This entry gives density, mean nearest-neighbour distance and minimum direct gap for 10 crystals that contain selenium. The values come from optB88-vdW calculations in CP2K 2026.2. The column for mean atomic mass is not computed. It is taken from the chemical formula.

| crystal | structure | density (g/cm³) | mean nearest-neighbour distance (Å) | mean atomic mass (u) | minimum direct gap (eV) |
|---|---|---|---|---|---|
| TiSeS | I2_12_12_1 | 3.31 | 2.3259 | 53 | 1.398 |
| LiGaSeS | I2_12_12_1 | 3.54 | 2.3878 | 47 | 2.281 |
| W2SeS3 | Cm | 7.88 | 2.4429 | 90 | 1.599 |
| ZnSe | zinc blende | 5.03 | 2.4921 | 72 | 1.049 |
| Ge2SeS | Pmc2_1 | 4.44 | 2.5182 | 64 | 1.331 |
| PtSn2Se3S3 | Cm | 5.95 | 2.5705 | 85 | 1.005 |
| ZrSeS | P2_1/m | 4.54 | 2.6135 | 67 | 0.784 |
| ZrHfSe4 | P-3m1 | 6.32 | 2.6948 | 98 | 1.110 |
| Sc2GeTe2Se2 | Imm2 | 5.04 | 2.7230 | 82 | 0.431 |
| CsAlTeSe | Fmmm | 4.41 | 2.7776 | 92 | 2.290 |

- Mean nearest-neighbour distance ranges from 2.3259 Å for TiSeS to 2.7776 Å for CsAlTeSe.
- Mean atomic mass and mean nearest-neighbour distance tend to rise together. Where the mean atomic mass is higher, the mean nearest-neighbour distance is mostly larger.
- An example that breaks the trend is W2SeS3, whose mean atomic mass of 90 u is higher than the 67 u of ZrSeS, but whose mean nearest-neighbour distance of 2.4429 Å is smaller than the 2.6135 Å of ZrSeS.